# Point defects in crystals that contain indium: calculated maximum gap near the Fermi level and maximum atomic spin moment

For 12 point defects in crystals that contain indium, the table gives the maximum gap near the Fermi level and maximum atomic spin moment. These values come from calculations with PBEsol, carried out in VASP.

| crystal | crystal structure | defect | max. gap near the Fermi level (eV) | max. spin moment of an atom (μB) |
|---|---|---|---|---|
| AlGa2InO6 | Cm | Ga vacancy (6-fold site), cell of 29 atoms | 1.6 | 0.52 |
| GaIn3O6 | R3 | In vacancy (site 1 of 3), cell of 39 atoms | 1.3 | 0.38 |
| Sr2In2O5 | Ima2 | P-doped, cell of 36 atoms | 1.0 | 0.33 |
| ZnIn2O4 | spinel | Zn vacancy, cell of 27 atoms | 1.4 | 0.32 |
| AlInCu2O4 | C2/m | In vacancy, −0.5% biaxial strain in the (001) plane, cell of 31 atoms | 1.3 | 0.26 |
| InGaZnO4 | R3m | Cd-doped, cell of 28 atoms | 0.9 | 0.19 |
| InAlN2 | P3m1 | 5.56% Si, +1.6% biaxial strain in the (0001) plane | 0.2 | 0.18 |
| AlGaInN3 | Imm2 | Cd-doped, cell of 30 atoms | 1.0 | 0.14 |
| Al2InSb3 | I-4m2 | H interstitial, cell of 31 atoms | 0.6 | 0.13 |
| Sc2GaInN4 | P2_1/m | Cd-doped, cell of 32 atoms | 1.0 | 0.11 |
| BaInBO3F2 | P-62c | Ba vacancy, cell of 47 atoms | 3.6 | 0.10 |
| AlInO3 | R3c | Zn-doped, cell of 40 atoms | 2.2 | 0.09 |

The maximum gap near the Fermi level spans from 0.2 eV for InAlN2 with 5.56% Si up to 3.6 eV for the Ba vacancy in BaInBO3F2. If we set the maximum gap near the Fermi level against the maximum atomic spin moment, no clear pattern emerges for these crystals. The mean maximum gap near the Fermi level is 1.7 eV for the 8 crystals that contain oxygen and 0.7 eV for all the others.